The table below lists maximum zone-centre phonon frequency without LO shift, volume per atom, Poisson's ratio and elastic constant C13 for 9 crystals that contain ruthenium, calculated with SevenNet-l3i5 in SevenNet.

| crystal | structure | max. phonon at Γ, no LO shift (cm⁻¹) | volume per atom (Å³) | Poisson's ratio | C13 (GPa) |
|---|---|---|---|---|---|
| NiPtRu2Si8 | R3m | 385.89 | 14.815 | 0.443 | 154.8 |
| FeNiRu2Si8 | R3m | 409.47 | 13.907 | 0.433 | 141.2 |
| Ru8Si7Ge | R3 | 440.96 | 13.533 | 0.311 | 63.5 |
| Sr2NbRuO6 | P4/mmm | 719.20 | 13.179 | 0.321 | 100.8 |
| Al2NiRu | P4/mmm | 318.29 | 13.065 | 0.389 | 140.0 |
| RbLaRu2O6 | P4/mmm | 531.06 | 12.861 | 0.332 | 133.9 |
| Co2RhRu | P3m1 | 292.59 | 12.747 | 0.355 | 182.8 |
| NaLaRu2O6 | P4/mmm | 637.41 | 12.429 | 0.377 | 135.7 |
| Al2RuBiO6 | R3 | 644.62 | 10.674 | 0.306 | 94.7 |

Poisson's ratio is highest for NiPtRu2Si8 (0.443) and lowest for Al2RuBiO6 (0.306). Elastic constant C13 generally follows Poisson's ratio: crystals whose Poisson's ratio is higher mostly have a higher elastic constant C13. FeNiRu2Si8 and Co2RhRu do not fit this pattern. Poisson's ratio is higher for FeNiRu2Si8 (0.433 against 0.355), while its elastic constant C13 is lower (141.2 GPa against 182.8 GPa). The 3 entries that contain nickel have an average Poisson's ratio of 0.422, compared with 0.334 for all other entries.